**Results for crystals of space group R3m: volume per atom, density of states near the Fermi level and formation energy**

The table lists the volume per atom, density of states near the Fermi level and formation energy of 10 crystals of space group R3m, calculated with r2SCAN+rVV10 in VASP.

| crystal | volume per atom (Å³) | DOS within 0.2 eV of the Fermi level (states/eV per atom) | formation energy (eV/atom) |
|---|---|---|---|
| NbSiSnC | 16.67 | 0.63 | 0.5308 |
| SnBiSbS4 | 24.84 | 0.45 | −0.2148 |
| TaSiC2 | 12.69 | 0.37 | 0.3421 |
| GaBBiAs | 20.81 | 0.35 | 0.2408 |
| GeSn4C3 | 18.72 | 0.14 | 0.7159 |
| Si4Ge2PbC3 | 15.14 | 0.14 | 0.1220 |
| Ge2C3 | 11.16 | 0.12 | 0.7906 |
| GaSbTe2Se | 28.26 | 0.11 | −0.2354 |
| SiSnC2 | 13.59 | 0.07 | 0.5854 |
| SnP | 26.65 | 0.04 | 0.0252 |

For volume per atom, the extremes were GaSbTe2Se at 28.26 Å³ and Ge2C3 at 11.16 Å³. Crystals with a larger volume per atom mostly had a lower formation energy. A counterexample was GeSn4C3 compared with TaSiC2. Its volume per atom of 18.72 Å³ exceeded the 12.69 Å³ of TaSiC2, but its formation energy of 0.7159 eV/atom was higher than the 0.3421 eV/atom of TaSiC2. The mean volume per atom was 14.66 Å³ for the 6 crystals that contain carbon, against 25.14 Å³ for the rest.